# Elastic constant C12, mean nearest-neighbour distance and Debye temperature across crystals of space group P3m1

Below are elastic constant C12, mean nearest-neighbour distance and Debye temperature of 11 crystals of space group P3m1. None of the values is measured. They were computed in MACE 0.3.16 with MACE-MPA-0+D3(BJ).

\begin{tabular}{lrrr}
\hline
crystal & C12 (GPa) & mean nearest-neighbour distance (Å) & elastic Debye temperature (K) \\
\hline
Cd3Hg3Se5S & 41.2 & 2.640 & 139.28 \\
Zn2Cd4SeS5 & 43.8 & 2.454 & 204.85 \\
Cd4Hg2SeS5 & 45.2 & 2.556 & 163.57 \\
Zn3Cd3Se5S & 45.4 & 2.489 & 204.67 \\
MgHgS2 & 52.4 & 2.473 & 186.78 \\
GaBP2 & 63.0 & 2.062 & 472.62 \\
MgZn4Cd3O8 & 92.5 & 2.012 & 304.28 \\
GaIn5N6 & 93.1 & 2.112 & 384.13 \\
La5YO9 & 125.6 & 2.392 & 305.39 \\
YGaO3 & 126.5 & 2.021 & 360.74 \\
ScAlInN3 & 154.5 & 2.171 & 678.90 \\
\hline
\end{tabular}

- The elastic constant C12 spans from 41.2 GPa for Cd3Hg3Se5S to 154.5 GPa for ScAlInN3.
- The trend is positive. A higher elastic constant C12 usually comes with a higher Debye temperature.
- The trend fails for La5YO9 and GaBP2. By elastic constant C12, La5YO9 is ahead: 125.6 GPa against 63.0 GPa. By Debye temperature, the result is lower for La5YO9: 305.39 K against 472.62 K.
- Of the crystals listed, 5 contain sulfur. On average, their elastic constant C12 is 45.6 GPa. For the others it is 109.2 GPa.